### Computed minimum direct gaps for a set of crystals of space group Cm

For 17 crystals of space group Cm I computed the minimum direct gaps with r2SCAN in VASP 6.6.1. The table gives the results. The calculations start from structures previously relaxed with r2SCAN+D3(BJ). Unlike the other columns, the mean atomic mass follows directly from the formula.

```
crystal      minimum direct gap (eV)  mean atomic mass (u)
AlB4P2N3                       1.958                  17.4
Mo4Se5S3                       1.577                  72.9
Mo4SeS7                        1.543                  57.3
WMoSe2S2                       1.516                  83.6
MgSn5O6                        1.506                  59.5
PtSn2Se5S                      1.314                  95.5
W3MoTe4Se4                     1.173                 122.8
WMoTe4                         1.142                 131.7
In6Se5S                        0.886                  93.0
In4TeSe2S                      0.843                  97.1
GaIn5Te3Se3                    0.763                 105.3
Bi2Te2S                        0.762                 141.0
BiSb5Te9                       0.359                 131.1
Sc2Te2S                        0.352                  75.4
GeSnBi4Te8                     0.272                 146.3
Sb4Te5Se                       0.263                 120.4
BiSb3Te3S3                     0.254                 105.3
```

The mean atomic mass and the minimum direct gap tend to run against each other: a higher mean atomic mass mostly comes with a smaller minimum direct gap. An exception to this tendency: W3MoTe4Se4 has a mean atomic mass of 122.8 u, above the 75.4 u of Sc2Te2S, but its minimum direct gap (1.173 eV) is larger than that of Sc2Te2S (0.352 eV). I also see the tendency broken for Bi2Te2S against BiSb3Te3S3. With 141.0 u, Bi2Te2S has a higher mean atomic mass than BiSb3Te3S3 (105.3 u), while its minimum direct gap (0.762 eV) is larger than that of BiSb3Te3S3 (0.254 eV). WMoTe4 and BiSb5Te9 are almost equal in mean atomic mass, at 131.7 u and 131.1 u. Their minimum direct gaps, 1.142 eV and 0.359 eV, are clearly apart. For the 10 crystals that contain tellurium, the minimum direct gap averages 0.618 eV, while the others average 1.471 eV. The minimum direct gap ranges from 0.254 eV for BiSb3Te3S3 to 1.958 eV for AlB4P2N3. These calculations do not show whether all of these crystals can be made, and some of them exist only on paper.